# Crystals of two elements compared by density of states near the Fermi level and Fermi velocity

We calculated the density of states near the Fermi level and Fermi velocity of 14 crystals of two elements with PW91, using FLEUR, and collected the results in the table below. All calculations start from structures relaxed with r2SCAN. The mean atomic mass column is derived from the formula alone and is not part of the computed results.

```
crystal,structure,mean atomic mass (u),DOS within 0.2 eV of the Fermi level (states/eV per atom),mean Fermi velocity (×10⁵ m/s)
ZrCl2,fluorite,54.0,1.87,1.428
NbN,zinc blende,53.5,0.70,3.638
TaGe,zinc blende,126.8,0.82,3.832
WN,wurtzite,98.9,0.69,3.928
SrB2,P6/mmm,36.4,0.49,3.929
ZrH2,I4/mmm,31.1,0.22,4.122
TiGe2,Immm,64.4,0.58,5.416
AlRh,CsCl type,64.9,0.27,5.688
SrSi2,P6/mmm,47.9,0.58,6.435
MoN,NiAs type,55.0,0.48,6.765
SrGe2,P6/mmm,77.6,0.44,7.241
AlNi,CsCl type,42.8,0.41,7.391
GePb,zinc blende,139.9,0.17,8.158
ZnAg,CsCl type,86.6,0.24,14.140
```

As a rule of thumb for this table, the higher the density of states near the Fermi level, the lower the Fermi velocity, although the trend is not strict. One exception is MoN compared with ZrH2: MoN has the higher density of states near the Fermi level of the two (0.48 states/eV per atom against 0.22 states/eV per atom), yet its Fermi velocity is higher (6.765 ×10⁵ m/s against 4.122 ×10⁵ m/s). The Fermi velocity is highest for ZnAg (14.140 ×10⁵ m/s) and lowest for ZrCl2 (1.428 ×10⁵ m/s).